**The mean nearest-neighbour distance, density and band gap of crystals of three elements**

ABINIT was used to compute the mean nearest-neighbour distance, density and band gap of 8 crystals of three elements with RPBE. The table collects the results. The mean atomic mass is simply worked out from the chemical formula, not from the calculations.

```
crystal,mean nearest-neighbour distance (Å),density (g/cm³),band gap (eV),mean atomic mass (u)
SrMgF4 (P4/mmm),2.3374,3.694,5.83,31
Al2AsP (P-4m2),2.4339,2.938,1.39,40
Ni2SeS (P-6m2),2.4571,6.320,0.00,57
Si2GeSn (R3m),2.5040,4.003,0.00,62
MoSiGe (I4mm),2.6496,7.389,0.00,66
SrMgBr4 (P4/mmm),3.1006,3.738,2.02,72
TaSiGe (I4mm),2.7459,9.805,0.00,94
WSiGe (I4mm),2.6596,10.651,0.00,95
```

Sort the crystals by mean atomic mass, and the mean nearest-neighbour distance mostly climbs along with it. The tendency does not hold for WSiGe and SrMgBr4. With 95 u against 72 u, WSiGe has the higher mean atomic mass, but with 2.6596 Å against 3.1006 Å, its mean nearest-neighbour distance is smaller. The mean nearest-neighbour distance ranges from 2.3374 Å for SrMgF4 up to 3.1006 Å for SrMgBr4.